We calculated the Debye temperature, elastic constant C12 and density for 9 crystals that contain magnesium using r2SCAN+D3(BJ) in the unnamed code, and the results are gathered in the table.

| crystal | elastic Debye temperature (K) | C12 (GPa) | density (g/cm³) |
|---|---|---|---|
| Mg2TiSiO6 (R3) | 839 | 160.31 | 3.9 |
| MgTiO3 (R-3) | 762 | 149.84 | 3.9 |
| MgGeO3 (R-3) | 732 | 147.72 | 5.0 |
| Mg2HfSiO6 (R3) | 646 | 152.88 | 5.9 |
| MgGeN2 (P3m1) | 619 | 102.27 | 4.4 |
| MgSnO3 (R-3) | 580 | 132.26 | 5.7 |
| MgCuBi (half-Heusler) | 259 | 49.17 | 7.8 |
| LiMgBi (half-Heusler) | 213 | 32.25 | 6.0 |
| Mg4Hg2Te3Se3 (P3m1) | 172 | 38.89 | 5.1 |

The elastic constant C12 mostly follows the Debye temperature. Crystals whose Debye temperature is higher generally show a higher elastic constant C12. There are exceptions, MgTiO3 among them. Its Debye temperature (762 K) is higher than that of Mg2HfSiO6 (646 K), while its elastic constant C12 (149.84 GPa) is lower than that of Mg2HfSiO6 (152.88 GPa). Among these crystals, 5 contain oxygen. Their mean elastic constant C12 is 148.60 GPa, while the rest have a mean elastic constant C12 of 55.64 GPa.